# Calculated mean nearest-neighbour distance, band gap and formation energy for crystals that contain magnesium

For 8 crystals that contain magnesium, the table gives the mean nearest-neighbour distance, band gap and formation energy as calculated with r2SCAN. The calculations were run in the unnamed plane-wave code. Unlike the other columns, the mean atomic mass was not calculated but taken from the formula.

```
crystal	mean nearest-neighbour distance (Å)	band gap (eV)	formation energy (eV/atom)	mean atomic mass (u)
MgZn5S6 (Pmm2)	2.342	2.848	-1.10	45
MgSnO3 (Cmcm)	2.060	2.822	-2.16	38
Mg2GeSnP4 (I-4)	2.411	1.878	-0.40	45
CsMgBi (P4/nmm)	3.306	0.996	-0.63	122
Mg3Sb2 (P-3m1)	2.878	0.605	-0.49	63
LiMg14Hf (Amm2)	3.092	0.000	0.06	33
LiMg2P2 (I4/mmm)	2.712	0.000	-0.45	23
MgSn3 (Cu3Au type)	3.302	0.000	0.10	95
```

Looking down the columns, the crystals with the higher formation energy usually have the smaller band gap. Mg2GeSnP4 and Mg3Sb2 go against this. The formation energy of Mg2GeSnP4 is higher (-0.40 eV/atom against -0.49 eV/atom), but its band gap is larger than that of Mg3Sb2 (1.878 eV against 0.605 eV).